PET-MAD-S 1.6+D3(BJ) calculations with UPET were performed for 13 crystals of space group R3m, and the resulting mean nearest-neighbour distance and elastic constant C44 are given in the table.

```
crystal     mean nearest-neighbour distance (Å)  C44 (GPa)
AgBiPCl                                    2.73        4.4
AlBiTeSe2                                  2.76        5.6
Hg2TeSe                                    2.71       10.5
Cd2TeSe                                    2.69       12.4
BiSbS3                                     2.73       21.3
Mg2Zn3SeS4                                 2.36       21.8
MgZn4SeS4                                  2.35       22.4
Zn2TeSe                                    2.49       23.6
Ga5SbAs4                                   2.46       34.6
Ga5Sb2P3                                   2.42       35.8
ScInN2                                     2.11       38.1
GaBP2                                      2.07       76.4
YSc2AlN4                                   2.21      145.2
```

Crystals with a higher elastic constant C44 tend to show a smaller mean nearest-neighbour distance. An exception is provided by Zn2TeSe and Mg2Zn3SeS4: Zn2TeSe has the higher elastic constant C44 (23.6 GPa against 21.8 GPa), yet its mean nearest-neighbour distance is larger (2.49 Å against 2.36 Å). The trend is also broken by Ga5SbAs4 and MgZn4SeS4, since the elastic constant C44 of Ga5SbAs4 (34.6 GPa) is higher than that of MgZn4SeS4 (22.4 GPa), while the mean nearest-neighbour distance of Ga5SbAs4 (2.46 Å) is larger than that of MgZn4SeS4 (2.35 Å).